**Screening of crystals of space group P4/mmm: mean nearest-neighbour distance and density**

Listed below are the mean nearest-neighbour distance and density of 9 crystals of space group P4/mmm, as obtained from calculations at the PBE level with GPAW.

| crystal | mean nearest-neighbour distance (Å) | density (g/cm³) |
|---|---|---|
| TaNbP2 | 2.533 | 8.564 |
| Ba2AlAsSe6 | 2.765 | 5.218 |
| Fe2PdRu | 2.622 | 10.026 |
| NbW3C4 | 2.187 | 13.508 |
| BaHf2SnO6 | 2.259 | 8.032 |
| TiTaRu2 | 2.691 | 11.714 |
| InTl | 3.369 | 9.154 |
| ZrHfS4 | 2.700 | 5.429 |
| AlCdNi6C2 | 2.053 | 7.716 |

With a density of 13.508 g/cm³, NbW3C4 stands at the top of the set. Ba2AlAsSe6 stands at the bottom, with 5.218 g/cm³. Within this set, the mean nearest-neighbour distance offers no reliable guide to the density. A comparison of TiTaRu2 and ZrHfS4 shows that a nearly equal mean nearest-neighbour distance (2.691 Å, 2.700 Å) can go with a clearly different density (11.714 g/cm³, 5.429 g/cm³).